### Point defects in crystals that contain tantalum: change in volume per atom and distance to the site's neighbours

The following table gives change in volume per atom and distance to the site's neighbours for 9 point defects in crystals that contain tantalum. These are calculated values, obtained with GPAW at the PBE level.

```
crystal      crystal structure                      defect  change in volume (%)  mean distance to neighbours (Å)
TaSiC2                    P3m1                     16.7% V                  −1.9                             1.97
TaV4Cr                   F-43m  Mo-doped, cell of 24 atoms                  −0.7                             2.92
ZrTa4C5                   R-3m  Na-doped, cell of 40 atoms                   0.1                             2.39
TaNbAl6                 P4/mmm                    4.17% Zn                   0.0                             2.83
Ta3Nb3C2N4                  Pm                       25% O                   0.0                             2.19
Ta3Nb3As2P4                 Cm                    16.7% Hf                   1.1                             2.61
TaNb2P3                   Fdd2                    16.7% Zr                   0.9                             2.59
Ta2Nb4C3N3                P3m1                    16.7% Si                   4.2                             2.79
TaNbC2                   P-6m2                    11.1% Hf                   0.8                             2.34
```

- The distance to the site's neighbours and the change in volume per atom do not appear to be related in any consistent way here.
- Averaged over the 6 crystals that contain niobium, the change in volume per atom is 1.2 %. For the others the mean is −0.8 %.
- For change in volume per atom, the extremes are Ta2Nb4C3N3 with 16.7% Si at 4.2 % and TaSiC2 with 16.7% V at −1.9 %, the former being the largest and the latter the smallest in the table.